## Volume per atom and band gap across a set of crystals that contain rubidium

Using PBEsol calculations run in GPAW 26.7.0, the volume per atom and band gap were determined for 8 crystals that contain rubidium. The results are shown below. The column for the mean atomic mass requires no calculation, as its values are determined by the chemical formula alone.

| crystal | structure | volume per atom (Å³) | band gap (eV) | mean atomic mass (u) |
|---|---|---|---|---|
| RbIn6Ag4 | P-6m2 | 23.3 | 0.00 | 110 |
| CsRbGeI6 | F-43m | 39.5 | 0.00 | 117 |
| CsRbAgBiBr6 | P4mm | 35.9 | 0.00 | 101 |
| Cs2Rb | Fmmm | 100.1 | 0.00 | 117 |
| Rb2CdI3Cl | Immm | 39.7 | 1.89 | 100 |
| RbPTeH2O3 | Cm | 17.4 | 2.88 | 37 |
| Rb2KScF6 | I4/m | 18.0 | 6.66 | 37 |
| CsRbZrF6 | P-3m1 | 18.3 | 7.06 | 47 |

On the whole, the band gap runs against the mean atomic mass, with crystals of higher mean atomic mass mostly showing a smaller band gap. The trend does not hold for every pair. For CsRbZrF6 the mean atomic mass is 47 u, higher than the 37 u of RbPTeH2O3, but the band gap of CsRbZrF6 is 7.06 eV, which is larger than the 2.88 eV found for RbPTeH2O3.